## Mean nearest-neighbour distance, band gap and formation energy across crystals of space group P1

Let's start with the table. It has 13 crystals of space group P1, and the mean nearest-neighbour distance, band gap and formation energy for each come from calculations with PBE in CP2K 2026.2.

```
crystal	mean nearest-neighbour distance (Å)	band gap (eV)	formation energy (eV/atom)
Li2AlGa2Ge	2.64	0.0	-0.1988
Si2As3PO14	1.68	2.2	-1.4804
Bi6Sb2AsPCl2O8	2.39	0.8	-0.8639
Ca2Al7GaO14	1.82	3.7	-2.8863
Hf2Sn2TeSe2S5	2.58	0.0	-0.8367
ZrTiSi2O8	1.68	4.1	-2.9785
Si2GeSn3O12	1.76	2.4	-1.7003
Ge2SnS2O4	1.90	1.5	-0.9798
ZnAl6In3	2.78	0.0	0.1084
Al3Ga2InAs6	2.50	0.7	-0.4083
AlGa2In3As6	2.54	0.0	-0.3182
Hf2Sn2SeS7	2.59	0.2	-0.8108
Si3GeP4SeO	2.10	0.9	-0.4303
```

There's a tendency here in the other direction. Where the mean nearest-neighbour distance is larger, the band gap is usually smaller. Against the trend, Ca2Al7GaO14 has a larger mean nearest-neighbour distance than Si2As3PO14, 1.82 Å against 1.68 Å, and a band gap that is larger, 3.7 eV against 2.2 eV.

One thing to keep in mind: PBE band gaps usually fall short of measured values.